This table gathers calculated values of the density, mean nearest-neighbour distance, formation energy and density of states near the Fermi level for 11 crystals of space group P6_3mc. All of them come from PBEsol calculations run in GPAW 26.7.0.

\begin{tabular}{lrrrr}
\hline
crystal & density (g/cm³) & mean nearest-neighbour distance (Å) & formation energy (eV/atom) & DOS within 0.2 eV of the Fermi level (states/eV per atom) \\
\hline
RuWCN & 12.611 & 2.0522 & 0.18 & 0.64 \\
WC & 13.073 & 1.9895 & 0.35 & 0.41 \\
NbSiC2 & 4.951 & 1.9537 & 0.14 & 0.42 \\
BeAuSb & 9.234 & 2.4562 & 0.03 & 0.13 \\
TiRuCN & 7.201 & 2.0018 & -0.33 & 0.46 \\
LiTlGe & 7.292 & 2.7744 & -0.08 & 0.18 \\
ScTaInC & 9.007 & 2.4033 & -0.63 & 0.28 \\
BeAgSb & 6.894 & 2.4588 & 0.16 & 0.10 \\
NbC & 6.827 & 2.1042 & -0.06 & 0.57 \\
CrRuCN & 8.323 & 1.9864 & 0.09 & 0.68 \\
Al2CuIr & 8.877 & 2.4970 & -0.51 & 0.40 \\
\hline
\end{tabular}

- Across the table, crystals with a higher density of states near the Fermi level mostly have a smaller mean nearest-neighbour distance, although the link is not strict.
- A counterexample appears with RuWCN and NbSiC2: with 0.64 states/eV per atom against 0.42 states/eV per atom, RuWCN has the higher density of states near the Fermi level, and still its mean nearest-neighbour distance is larger, at 2.0522 Å compared with 1.9537 Å.
- Likewise, NbC has a higher density of states near the Fermi level than WC (0.57 states/eV per atom against 0.41 states/eV per atom), and still the mean nearest-neighbour distance of NbC is larger, with 2.1042 Å compared with 1.9895 Å.